## Calculated formation energies: crystals that contain zirconium

The table below collects the formation energies for 7 crystals that contain zirconium, computed with SevenNet-0 in SevenNet. Mean atomic mass is different: there is no calculation behind it, just the chemical formula.

| crystal | formation energy (eV/atom) | mean atomic mass (u) |
|---|---|---|
| ZrVNiSi2 (I-4m2) | -0.6694 | 51.4 |
| Zr4CN3 (Cmmm) | -1.5376 | 52.4 |
| LiZr2AlO6 (P4/mmm) | -2.2422 | 31.2 |
| ZrHfSi2O8 (P2) | -2.9046 | 37.8 |
| Zr2HfGeO8 (Cm) | -2.9315 | 46.8 |
| SrZrAl2O6 (R32) | -3.0163 | 32.9 |
| ZrHf2TaO8 (Pmm2) | -3.2011 | 63.1 |

- If we look down the formation energy column, ZrVNiSi2 has the highest formation energy, -0.6694 eV/atom, while ZrHf2TaO8 has the lowest formation energy, -3.2011 eV/atom.
- As for formation energy and mean atomic mass, I can't see a clear link between them in these numbers.
- Here's one grouping: 3 crystals that contain hafnium, with a mean formation energy of -3.0124 eV/atom, and the others, with a mean of -1.8664 eV/atom.